Each row is one of 10 crystals of space group P3m1. The columns hold the elastic constant C12 and elastic constant C33. We calculated them in LAMMPS with Stillinger-Weber.

```
crystal      C12 (GPa)  C33 (GPa)
Zn4SeS3             64      133.9
Zn7HgTe2S6          90      128.9
Zn5Hg3S8            68      127.8
Cd4SeS3             35      117.2
Hg8SeS7             52      103.9
Hg4SeS3             50      100.2
Zn3HgTe3S           52       97.5
Zn3Cd2HgSe6         44       92.7
Cd4Hg2TeSe5         34       90.6
ZnHg3Se4            44       82.6
```

The highest elastic constant C12 belongs to Zn7HgTe2S6 (90 GPa). The lowest elastic constant C12 belongs to Cd4Hg2TeSe5 (34 GPa). In most cases a higher elastic constant C12 goes with a higher elastic constant C33.

Zn3HgTe3S and Cd4SeS3 break the pattern. Zn3HgTe3S has the higher elastic constant C12, at 52 GPa against 35 GPa. Its elastic constant C33, 97.5 GPa, is lower than the 117.2 GPa of Cd4SeS3. In the series Zn4SeS3 64 GPa, Cd4SeS3 35 GPa, Hg4SeS3 50 GPa, one element moves down its group. The elastic constant C12 goes up at some steps and down at others.